**Crystals of space group P1: mean nearest-neighbour distance, density, band gap and formation energy**

We calculated the mean nearest-neighbour distance, density, band gap and formation energy of 17 crystals of space group P1. The method was PBE. The program was VASP 6.6.1. The results are collected in the table below.

| crystal | mean nearest-neighbour distance (Å) | density (g/cm³) | band gap (eV) | formation energy (eV/atom) |
|---|---|---|---|---|
| AlGa2InSb4 | 2.714 | 5.038 | 0.000 | −0.1371 |
| CsSrI3 | 3.411 | 3.634 | 3.650 | −1.7636 |
| Al5InWO12 | 1.895 | 5.493 | 2.914 | −2.5168 |
| RbKIn2B2P4H2O18 | 1.577 | 3.413 | 4.053 | −2.1212 |
| Cs4GaB3Se12 | 2.457 | 4.072 | 1.634 | −0.6355 |
| Al5GaSb2As4 | 2.516 | 4.034 | 0.862 | −0.3419 |
| Ba4Sn3PbS8 | 2.768 | 4.612 | 1.480 | −1.3201 |
| In5BAs4P2 | 2.385 | 4.926 | 0.000 | −0.0607 |
| Mg4ZrSi2SnN8 | 1.919 | 3.974 | 2.274 | −0.9648 |
| Si5Ge7P16 | 2.289 | 3.169 | 0.213 | 0.0731 |
| AlGaIn3Sb5 | 2.750 | 5.150 | 0.000 | −0.1306 |
| Ge2Se3S | 2.326 | 3.469 | 1.604 | −0.2816 |
| AlGaBiP | 2.497 | 5.264 | 0.000 | −0.1165 |
| AlGa2In3N6 | 1.992 | 6.085 | 0.778 | −0.3172 |
| MgSiGeSnN4 | 1.903 | 4.817 | 1.626 | −0.3916 |
| SiGeN2O | 1.708 | 3.640 | 3.511 | −1.0528 |
| AlGaIn2Sb2As2 | 2.603 | 5.026 | 0.000 | −0.1882 |

Now compare the band gap with the formation energy. Crystals with a larger band gap mostly have a lower formation energy. This is a tendency, not a strict rule. Be careful with this trend. For Cs4GaB3Se12, the band gap is 1.634 eV and the formation energy is −0.6355 eV/atom. For Ba4Sn3PbS8, the band gap is 1.480 eV and the formation energy is −1.3201 eV/atom. Here the larger band gap comes with a formation energy that is higher. Likewise, Si5Ge7P16 and AlGa2InSb4 do not fit the tendency. The band gap of Si5Ge7P16, 0.213 eV, is larger than the 0.000 eV of AlGa2InSb4. Even so, Si5Ge7P16 has the higher formation energy. Its value is 0.0731 eV/atom, while AlGa2InSb4 has −0.1371 eV/atom. Take the 3 crystals that contain oxygen. Their formation energy averages −1.8969 eV/atom. The other crystals average −0.4697 eV/atom. Let us start with the formation energy. Si5Ge7P16 has the highest formation energy in the table, at 0.0731 eV/atom. Al5InWO12 has the lowest, at −2.5168 eV/atom.